### Crystals that contain strontium: mean nearest-neighbour distance, minimum optical phonon frequency and density

We calculated the mean nearest-neighbour distance, minimum optical phonon frequency and density of 7 crystals that contain strontium. The method was PET-OMAD-S, and the program was UPET.

```
crystal	structure	mean nearest-neighbour distance (Å)	min. optical phonon at Γ (cm⁻¹)	density (g/cm³)
SrMg2AlIn	I4mm	2.92	90.1	3.534
SrMg2ZnIn	I4mm	2.88	85.1	4.157
SrHfMo2P6	Pma2	2.48	-174.7	6.217
Sr2ScTaO6	P4/mmm	2.13	34.1	6.279
SrTi2PbO6	P4/mmm	2.11	-123.8	6.784
SrTaSe2	P-6m2	2.71	-49.3	6.931
BaSrCd10	P6/mmm	3.02	38.2	7.553
```

Of all crystals listed, SrMg2AlIn has the highest minimum optical phonon frequency (90.1 cm⁻¹). SrHfMo2P6 has the lowest minimum optical phonon frequency (−174.7 cm⁻¹). Sorting by mean nearest-neighbour distance roughly sorts the crystals by minimum optical phonon frequency as well. Where the mean nearest-neighbour distance is larger, the minimum optical phonon frequency is usually higher. An example against the trend is SrHfMo2P6. Its mean nearest-neighbour distance of 2.48 Å exceeds the 2.13 Å of Sr2ScTaO6. Its minimum optical phonon frequency of −174.7 cm⁻¹ is nonetheless lower than that of Sr2ScTaO6, which is 34.1 cm⁻¹. Imaginary phonon frequencies appear in the table as negative values. A structure with at least one of them is not stable in this form. Whether every crystal listed here can be made is not shown by these calculations. Some are known only on paper.